### How films with (110) faces differ in mean nearest-neighbour distance and surface energy

For 12 films with (110) faces, the mean nearest-neighbour distance and surface energy shown below come from calculations with PET-OMat-S+D3(BJ), run in UPET 0.3.1.

\begin{tabular}{lrrrr}
\hline
crystal & crystal structure & film & mean nearest-neighbour distance (Å) & surface energy (J/m²) \\
\hline
CsTlICl(110) & P4mm & 13.7 Å & 3.1756 & 0.14 \\
CuCl(110) & zinc blende & 5.6 Å & 2.2557 & 0.18 \\
Rb2ICl(110) & P4/mmm & 14.6 Å & 3.4759 & 0.22 \\
CsCl(110) & rock salt & 22.5 Å & 3.4425 & 0.26 \\
InAgSe2(110) & I-42d & 8.6 Å & 2.5777 & 0.46 \\
InAs(110) & zinc blende & 12.9 Å & 2.6391 & 0.66 \\
GaSb(110) & zinc blende & 8.6 Å & 2.6578 & 0.67 \\
GaP(110) & zinc blende & 5.8 Å & 2.3433 & 1.06 \\
ZrO2(110) & I4\_1/amd & 7.1 Å & 2.0054 & 1.84 \\
BAs(110) & zinc blende & 8.5 Å & 2.0355 & 1.90 \\
ZrPtSi(110) & half-Heusler & 8.7 Å & 2.5408 & 2.39 \\
CaB6(110) & Pm-3m & 5.9 Å & 1.8542 & 3.11 \\
\hline
\end{tabular}

As a rule, the surface energy falls as the mean nearest-neighbour distance rises in this table. Not every pair fits. With a mean nearest-neighbour distance of 2.6578 Å, GaSb(110) is ahead of CuCl(110) at 2.2557 Å, but its surface energy of 0.67 J/m² is higher than the 0.18 J/m² of CuCl(110).